# Table of density, mean nearest-neighbour distance and Fermi velocity for crystals of two elements

Below are 7 crystals of two elements. For each one, ABINIT 10.8.3 calculations at the LDA level give the density, mean nearest-neighbour distance and Fermi velocity shown.

\begin{tabular}{lrrrr}
\hline
crystal & structure & density (g/cm³) & mean nearest-neighbour distance (Å) & mean Fermi velocity (×10⁵ m/s) \\
\hline
WN & WC type & 16.6 & 2.1673 & 7.4 \\
TaAl & Cmmm & 10.9 & 2.7711 & 5.9 \\
Pd2Si & antifluorite & 9.1 & 2.4287 & 5.6 \\
NbAl & Cmmm & 6.2 & 2.7790 & 5.6 \\
VN & rock salt & 6.5 & 2.0214 & 4.6 \\
NbP & WC type & 6.7 & 2.5105 & 3.2 \\
BaSn & Cmcm & 5.8 & 3.2369 & 3.0 \\
\hline
\end{tabular}

In general, a higher density goes with a higher Fermi velocity in this table. Compare NbP and NbAl: the density is 6.7 g/cm³ for NbP and 6.2 g/cm³ for NbAl, while the Fermi velocity is 3.2 ×10⁵ m/s and 5.6 ×10⁵ m/s. So NbP has the higher density but a lower Fermi velocity. The Fermi velocity is highest for WN, at 7.4 ×10⁵ m/s, and lowest for BaSn, at 3.0 ×10⁵ m/s. Expect slightly high densities here, because LDA usually underestimates the volume a little.